Results for crystals of space group I-42m: volume per atom, density and band gap

The table below lists the volume per atom, density and band gap of 9 crystals of space group I-42m, all of which were calculated with mBEEF in VASP.

| crystal | volume per atom (Å³) | density (g/cm³) | band gap (eV) |
|---|---|---|---|
| MgCd2HgS4 | 25.02 | 4.8 | 1.848 |
| MgCu2SiS4 | 18.69 | 3.4 | 2.363 |
| Mn2AlAgO4 | 13.11 | 4.9 | 0.247 |
| Al4SeCN2 | 13.02 | 3.6 | 0.979 |
| SrEuTi2O6 | 11.92 | 6.0 | 0.000 |
| SrCaTi2O6 | 11.67 | 4.5 | 2.593 |
| ZrSn3O8 | 11.51 | 6.9 | 2.417 |
| Zr3SnO8 | 11.48 | 6.3 | 4.279 |
| Al4CN2O | 10.70 | 3.2 | 2.647 |

The table suggests that a larger volume per atom goes, more often than not, with a smaller band gap. Against this trend, MgCd2HgS4 combines a larger volume per atom than SrEuTi2O6 (25.02 Å³ versus 11.92 Å³) with a band gap that is larger (1.848 eV versus 0.000 eV). The band gap of ZrSn3O8 and of Zr3SnO8 differs clearly (2.417 eV and 4.279 eV) even though their volume per atom is nearly identical (11.51 Å³ and 11.48 Å³). The largest band gap in the table belongs to Zr3SnO8 (4.279 eV), and the smallest to SrEuTi2O6 (0.000 eV).